LDA calculations in VASP give the mean nearest-neighbour distance and electron affinity shown below for 8 films with (110) faces that contain sulfur.

```
crystal       crystal structure    film  mean nearest-neighbour distance (Å)  electron affinity (eV)
BaS(110)              rock salt   8.9 Å                               2.9954                    2.16
Cd2SeS(110)              P4/mmm   5.5 Å                               2.6358                    4.88
Na2S(110)          antifluorite  15.8 Å                               2.7285                    2.61
Pb5SeS4(110)             I4/mmm   5.9 Å                               2.6947                    3.27
IrSbS(110)               Pmn2_1  12.1 Å                               2.3967                    4.83
ZrSnS4(110)                Imma   7.6 Å                               2.4329                    5.45
Mg3ZnS4(110)             P4/mmm   7.6 Å                               2.4728                    4.18
SnSeS(110)               I4_1md   7.9 Å                               2.5501                    5.32
```

With 5.45 eV, ZrSnS4(110) tops the table in electron affinity. At the bottom is BaS(110), with 2.16 eV. Broadly, a crystal with a larger mean nearest-neighbour distance has a smaller electron affinity. An exception: Cd2SeS(110) has the larger mean nearest-neighbour distance (2.6358 Å against 2.4728 Å for Mg3ZnS4(110)) but a larger electron affinity (4.88 eV against 4.18 eV).